Computed density of states near the Fermi level, change in volume per atom and distance to the site's neighbours for point defects in crystals that contain arsenic

This table covers 11 point defects in crystals that contain arsenic. The density of states near the Fermi level, change in volume per atom and distance to the site's neighbours shown for each were computed with PBEsol, and the runs were done in VASP.

```
crystal,crystal structure,defect,DOS within 0.4 eV of the Fermi level (states/eV per atom),change in volume (%),mean distance to neighbours (Å)
Nb3As,Pm-3n,12.5% Ge,0.77,0.230,2.85
PtAs,NiAs type,25% Ge,0.44,-1.023,2.59
Nb4AsP3,Pmm2,"12.5% Zr, −2% biaxial strain in the (001) plane",0.44,1.696,2.58
TaNbAsP,Imm2,20% Sn,0.31,2.068,2.70
Cu4SbAs,P4mm,"Si-doped, cell of 24 atoms",0.30,-0.929,2.56
Ga2In3Sb4As,R3m,16.7% Pb,0.19,1.781,2.95
Ga6AsP2N3,P3m1,16.7% Mg,0.16,0.765,2.47
LaAs,rock salt,"Zr-doped, cell of 54 atoms",0.16,-1.412,2.85
Ga2SbAs,R3m,"Se-doped, cell of 32 atoms",0.14,-0.280,2.58
In3Sb2As,P3m1,8.33% Pb,0.13,1.547,2.87
AlGaAsN,P3m1,"C-doped, cell of 36 atoms",0.11,-0.289,2.03
```

In this table there is no clear relation between the distance to the site's neighbours and the density of states near the Fermi level. The density of states near the Fermi level spans from 0.11 states/eV per atom for C-doped AlGaAsN to 0.77 states/eV per atom for Nb3As with 12.5% Ge.